This memo covers 8 crystals of space group I-4m2 that contain oxygen. For each, band gap and effective electron mass were calculated with LDA, using GPAW 26.7.0. Before these calculations, the structures were relaxed with PBEsol.

```
crystal     band gap (eV)  electron mass (mₑ)
YTaGe2O8             3.58                1.51
YTaSiGeO8            3.41                1.63
YTaSi2O8             3.38                1.85
NbInGe2O8            3.11                1.27
NbInSiGeO8           2.89                1.35
BaCaCu4O4            1.56                0.37
BaCu4PbO4            1.40                0.77
ZrSi2GeO8            1.26                0.37
```

The trend is positive. Crystals whose effective electron mass is larger usually show a larger band gap. YTaSi2O8 and YTaGe2O8 go against this. YTaSi2O8 has the larger effective electron mass (1.85 mₑ against 1.51 mₑ), yet its band gap is smaller: 3.38 eV against 3.58 eV.